## Lattice parameter c, lattice parameter b, minimum optical phonon frequency and transverse speed of sound of crystals of space group P2 that contain oxygen

We calculate the lattice parameter c, lattice parameter b, minimum optical phonon frequency and transverse speed of sound of 10 crystals of space group P2 that contain oxygen with CHGNet 0.3.0, using the chgnet package, and collect the results below.

```
crystal     c (Å)   b (Å)  min. optical phonon at Γ (cm⁻¹)  transverse speed of sound (km/s)
NbIn2SbO8   5.273  5.8623                             97.6                             2.644
GaCuW2O8    5.049  5.7271                             87.6                             2.333
Hf2SiPbO8   5.198  5.6859                             78.7                             2.972
Hf2WSiO8    5.147  5.5945                             78.6                             2.629
Hf2TiTaO8   5.789  5.6313                             72.4                             1.883
MgCdW2O8    5.147  5.9032                             71.2                             2.127
MgZnMo2O8   5.002  5.7858                             69.3                             2.252
Hf2TiMoO8   5.819  5.5975                             68.3                             2.226
ZnCdW2O8    5.134  5.9276                             66.0                             1.862
ZrHfNbMoO8  5.845  5.7374                             59.2                             2.023
```

Hf2SiPbO8 tops the table in transverse speed of sound with 2.972 km/s. ZnCdW2O8 sits at the bottom with 1.862 km/s. The minimum optical phonon frequency and the transverse speed of sound mostly increase together across the table. The trend fails for Hf2TiTaO8 against Hf2TiMoO8: Hf2TiTaO8 leads in minimum optical phonon frequency (72.4 cm⁻¹ against 68.3 cm⁻¹), but its transverse speed of sound is lower (1.883 km/s against 2.226 km/s).

Calculations of this kind do not show whether all of these crystals can be made, and some of them exist only on paper.